In this example we look at 10 crystals of space group P6_3/mmc. For each of them the table gives the c-axis thermal expansion coefficient at 300 K, maximum zone-centre phonon frequency without LO shift and elastic constant C13, all calculated with PBEsol using VASP 6.6.1.

```json
[
  {"crystal": "K3Sb", "c-axis thermal expansion coefficient at 300 K (×10⁻⁶/K)": 27.88, "max. phonon at Γ, no LO shift (cm⁻¹)": 132.3, "C13 (GPa)": 4},
  {"crystal": "RbAuTe", "c-axis thermal expansion coefficient at 300 K (×10⁻⁶/K)": 54.23, "max. phonon at Γ, no LO shift (cm⁻¹)": 117.6, "C13 (GPa)": 11},
  {"crystal": "LiO", "c-axis thermal expansion coefficient at 300 K (×10⁻⁶/K)": 21.12, "max. phonon at Γ, no LO shift (cm⁻¹)": 828.8, "C13 (GPa)": 15},
  {"crystal": "SrLiP", "c-axis thermal expansion coefficient at 300 K (×10⁻⁶/K)": 4.02, "max. phonon at Γ, no LO shift (cm⁻¹)": 418.1, "C13 (GPa)": 25},
  {"crystal": "BaAgSb", "c-axis thermal expansion coefficient at 300 K (×10⁻⁶/K)": 16.04, "max. phonon at Γ, no LO shift (cm⁻¹)": 150.4, "C13 (GPa)": 26},
  {"crystal": "SrAgP", "c-axis thermal expansion coefficient at 300 K (×10⁻⁶/K)": 18.60, "max. phonon at Γ, no LO shift (cm⁻¹)": 250.6, "C13 (GPa)": 33},
  {"crystal": "HfBeSi", "c-axis thermal expansion coefficient at 300 K (×10⁻⁶/K)": 8.33, "max. phonon at Γ, no LO shift (cm⁻¹)": 692.4, "C13 (GPa)": 87},
  {"crystal": "GaCuO2", "c-axis thermal expansion coefficient at 300 K (×10⁻⁶/K)": 1.80, "max. phonon at Γ, no LO shift (cm⁻¹)": 748.9, "C13 (GPa)": 107},
  {"crystal": "CoAgO2", "c-axis thermal expansion coefficient at 300 K (×10⁻⁶/K)": 6.32, "max. phonon at Γ, no LO shift (cm⁻¹)": 644.1, "C13 (GPa)": 121},
  {"crystal": "AlInO3", "c-axis thermal expansion coefficient at 300 K (×10⁻⁶/K)": 2.65, "max. phonon at Γ, no LO shift (cm⁻¹)": 760.1, "C13 (GPa)": 139}
]
```

If we sort the table by elastic constant C13, AlInO3 comes out on top with 139 GPa, and K3Sb sits at the bottom with 4 GPa. In most cases, the crystal with the larger c-axis thermal expansion coefficient at 300 K of a pair is also the one whose elastic constant C13 is lower, so one property tends to fall as the other rises. The comparison of SrAgP with SrLiP goes against the trend. Although SrAgP has the larger c-axis thermal expansion coefficient at 300 K of the two, 18.60 ×10⁻⁶/K rather than 4.02 ×10⁻⁶/K, its elastic constant C13 is higher: 33 GPa against 25 GPa. If we separate the crystals that contain oxygen from the others, we find a mean elastic constant C13 of 96 GPa for these 4 and 31 GPa for the remaining ones.